## Table of lattice parameter a, estimated Vickers hardness, elastic constant C11 and longitudinal speed of sound for crystals with the zinc-blende structure

The values below are lattice parameter a, estimated Vickers hardness, elastic constant C11 and longitudinal speed of sound of 9 crystals with the zinc-blende structure, computed with rev-vdW-DF2 as implemented in CP2K.

\begin{tabular}{lrrrr}
\hline
crystal & a (Å) & estimated Vickers hardness (GPa) & C11 (GPa) & longitudinal speed of sound (km/s) \\
\hline
AlSb & 6.2288 & 4.4 & 76 & 4.6 \\
SnC & 5.1119 & 12.9 & 188 & 5.9 \\
GeSn & 6.2371 & 4.0 & 68 & 3.9 \\
BN & 3.6235 & 57.3 & 775 & 15.9 \\
BP & 4.5341 & 24.6 & 340 & 11.3 \\
BAs & 4.8100 & 18.7 & 263 & 7.6 \\
GaSb & 6.2246 & 4.2 & 70 & 3.9 \\
BSb & 5.2871 & 12.7 & 181 & 5.9 \\
InSb & 6.6401 & 2.6 & 53 & 3.4 \\
\hline
\end{tabular}

Sorted by estimated Vickers hardness, the crystals stand in exactly the same order as sorted by elastic constant C11. The 4 crystals that contain boron have a mean estimated Vickers hardness of 28.3 GPa, the others a mean of 5.6 GPa.